For 10 crystals of space group I-42d, the lattice parameter a, lattice thermal conductivity at 300 K and elastic constant C33 listed here were calculated with PET-OMat-S, using UPET 0.3.1.

| crystal | a (Å) | lattice thermal conductivity at 300 K (W/(m K)) | C33 (GPa) |
|---|---|---|---|
| InBN2 | 4.5373 | 18.8 | 226.4 |
| ZnGeN2 | 4.6024 | 46.7 | 229.3 |
| MgGeN2 | 4.7245 | 52.5 | 170.3 |
| ScInN2 | 4.9657 | 33.3 | 164.6 |
| CuInS2 | 5.5728 | 7.2 | 84.1 |
| MgHgS2 | 5.8246 | 1.2 | 68.1 |
| InCuSe2 | 5.8637 | 5.5 | 70.5 |
| CdPbP2 | 6.0674 | 12.9 | 65.5 |
| AlGaBi2 | 6.4618 | 12.6 | 54.4 |
| MgHgTe2 | 6.5592 | 1.1 | 45.9 |

Broadly, the elastic constant C33 and the lattice parameter a move in opposite directions, with some exceptions. Against this tendency, ZnGeN2 has a higher elastic constant C33 than InBN2 (229.3 GPa against 226.4 GPa) but a larger lattice parameter a (4.6024 Å against 4.5373 Å).